Here are the band gaps of 11 crystals that contain iodine, as obtained from PBEsol calculations with FLEUR MaX-R8.1. The mean atomic mass is not a calculated result. It follows directly from the chemical formula.

| crystal | structure | band gap (eV) | mean atomic mass (u) |
|---|---|---|---|
| Cs2GeSnI6 | Fm-3m | 0.20 | 121.9 |
| Cu4IBr3 | P-43m | 0.56 | 77.6 |
| Cu4I3Br | P-43m | 0.92 | 89.3 |
| K3IO | Pm-3m | 1.09 | 52.0 |
| Ca2AsI | R-3m | 1.36 | 70.5 |
| Rb2LuAgI6 | Fm-3m | 2.01 | 121.5 |
| K2LuAgI6 | Fm-3m | 2.01 | 112.2 |
| RbPbI2Br | Pmmm | 2.03 | 125.3 |
| Na4I2O | I4/mmm | 2.31 | 51.7 |
| CsRb3I2Br2 | I4mm | 3.40 | 100.4 |
| CsBaI2Cl | Pmmm | 3.47 | 111.9 |

The band gap ranges from 0.20 eV for Cs2GeSnI6 up to 3.47 eV for CsBaI2Cl. The band gap does not follow the mean atomic mass in any clear way across these crystals. For the 3 crystals that contain rubidium, the mean band gap comes to 2.48 eV, compared with 1.49 eV for all other entries.